Calculations with PET-MAD-S 1.6 in UPET supplied the lattice parameter c, volume per atom and maximum zone-centre phonon frequency without LO shift shown for the 11 crystals of space group P6_3/mcm in this table.

| crystal | c (Å) | volume per atom (Å³) | max. phonon at Γ, no LO shift (cm⁻¹) |
|---|---|---|---|
| La5Pb3 | 7.018 | 35.2 | 119.00 |
| La5Sn3 | 7.001 | 34.4 | 130.75 |
| La5In3 | 6.802 | 34.1 | 117.20 |
| La5Sb3 | 6.653 | 33.2 | 131.35 |
| Zr5Bi4 | 6.111 | 23.9 | 213.92 |
| Y5Si3Ge | 6.452 | 23.7 | 258.94 |
| Y5Si3B | 6.429 | 22.6 | 414.39 |
| CuAu2Sn3 | 5.451 | 21.6 | 192.28 |
| Zr5As4 | 5.801 | 19.0 | 287.74 |
| Ti3Nb2Al3 | 5.269 | 17.4 | 386.58 |
| Li2AgF3 | 5.306 | 10.8 | 533.52 |

Sorting the table by maximum zone-centre phonon frequency without LO shift shows the volume per atom changing in the opposite direction in most cases, if not in all. Among the crystals that break the pattern are Y5Si3Ge and CuAu2Sn3, where a higher maximum zone-centre phonon frequency without LO shift for Y5Si3Ge (258.94 cm⁻¹ against 192.28 cm⁻¹) goes with a larger volume per atom (23.7 Å³ against 21.6 Å³). The same pattern is broken again by Y5Si3B and Zr5As4. Here Y5Si3B shows the higher maximum zone-centre phonon frequency without LO shift (414.39 cm⁻¹, while Zr5As4 has 287.74 cm⁻¹), and still the volume per atom of Y5Si3B, 22.6 Å³, is larger than the 19.0 Å³ of Zr5As4. The maximum zone-centre phonon frequency without LO shift ranges from 117.20 cm⁻¹ for La5In3 to 533.52 cm⁻¹ for Li2AgF3. Separating out the 4 crystals that contain lanthanum gives a mean maximum zone-centre phonon frequency without LO shift of 124.58 cm⁻¹ for that group and 326.77 cm⁻¹ for the remainder.